**Results for crystals that contain niobium: maximum atomic spin moment, Fermi velocity and mean nearest-neighbour distance**

For 7 crystals that contain niobium I calculated the maximum atomic spin moment, Fermi velocity and mean nearest-neighbour distance with PBEsol, using VASP 6.6.1, and the following table sets out the results. The mean atomic mass in the table is not a result of the calculations. It follows directly from the formula.

```
crystal,max. spin moment of an atom (μB),mean Fermi velocity (×10⁵ m/s),mean nearest-neighbour distance (Å),mean atomic mass (u)
NbAl2Co (P4/mmm),0.42,3.5,2.71,51
Nb2CoRu (P4/mmm),1.15,2.8,2.66,86
NbCoAgRu (Pmmm),0.77,2.8,2.64,90
Nb2MnFe (P4/mmm),1.00,3.3,2.62,74
NbCo2Ni (P4/mmm),0.38,2.4,2.53,67
NbMnP2 (P-3m1),1.82,3.3,2.36,52
NbCrCN (R3m),1.93,3.4,2.08,43
```

As a rough rule, the higher the Fermi velocity, the lower the mean atomic mass, with some exceptions. I would point to Nb2CoRu and NbCo2Ni as a case that goes against this. Although Nb2CoRu has the higher Fermi velocity (2.8 ×10⁵ m/s, compared with 2.4 ×10⁵ m/s), its mean atomic mass (86 u) is higher than that of NbCo2Ni (67 u).